I ran PBE calculations in VASP for 12 crystals of space group R-3m, and the table gives the resulting mean nearest-neighbour distance and minimum direct gap.

```
crystal     mean nearest-neighbour distance (Å)  minimum direct gap (eV)
SnPb4Se5                                   3.09                      0.2
SnPb4S5                                    2.98                      0.3
AlIn4N5                                    2.28                      0.4
NbAgN2                                     2.24                      1.1
Rb2Sn2O3                                   2.38                      1.2
Y3InN4                                     2.42                      1.5
Ta3Al3N8                                   1.99                      1.6
Mg2Zn3O5                                   2.14                      1.7
SrMgI4                                     3.03                      2.2
YCuO2                                      1.95                      2.8
Mg6ZnO7                                    2.13                      3.3
Cs2CdSe2O6                                 2.07                      3.5
```

The mean nearest-neighbour distance and the minimum direct gap broadly move in opposite directions. Crystals with a larger mean nearest-neighbour distance mostly have a smaller minimum direct gap. This does not hold for SrMgI4 and NbAgN2. Although the mean nearest-neighbour distance of SrMgI4 is larger (3.03 Å compared with 2.24 Å), its minimum direct gap is larger (2.2 eV compared with 1.1 eV). At the upper end of the mean nearest-neighbour distance values is SnPb4Se5 with 3.09 Å. At the lower end is YCuO2 with 1.95 Å. Although the mean nearest-neighbour distance is almost identical for Mg2Zn3O5 (2.14 Å) and Mg6ZnO7 (2.13 Å), the minimum direct gap differs markedly: 1.7 eV against 3.3 eV.